**Data set on crystals of space group Cmmm that contain palladium: degree of spin polarisation near the Fermi level, net spin moment per atom, density and Fermi velocity**

Calculated values of degree of spin polarisation near the Fermi level, net spin moment per atom, density and Fermi velocity are given for 7 crystals of space group Cmmm that contain palladium. All calculations were carried out in VASP 6.6.1 at the PBE level.

| crystal | degree of spin polarisation (%) | net moment per atom (μB) | density (g/cm³) | mean Fermi velocity (×10⁵ m/s) |
|---|---|---|---|---|
| Fe3Pd | 52.8 | 2.1 | 8.800 | 3.4 |
| Fe2CoPd | 68.1 | 1.9 | 9.081 | 3.0 |
| CoNi2Pd | 78.1 | 0.9 | 9.654 | 2.3 |
| Co3Pd | 77.6 | 1.4 | 9.659 | 2.7 |
| FeCoPd2 | 70.6 | 1.4 | 10.004 | 2.9 |
| CoNiPd2 | 77.0 | 0.8 | 10.327 | 2.4 |
| Co2PdPt | 70.3 | 1.1 | 13.006 | 3.1 |

When the crystals are compared in pairs, the one with the higher Fermi velocity usually has the lower degree of spin polarisation near the Fermi level. Compare Co3Pd and CoNiPd2: the Fermi velocity is higher for Co3Pd (2.7 ×10⁵ m/s against 2.4 ×10⁵ m/s), whereas the degree of spin polarisation near the Fermi level of Co3Pd is higher (77.6 % against 77.0 %). This does not follow the tendency. Averaged over the 3 crystals that contain iron, the Fermi velocity is 3.1 ×10⁵ m/s. For the remaining crystals the mean is 2.6 ×10⁵ m/s.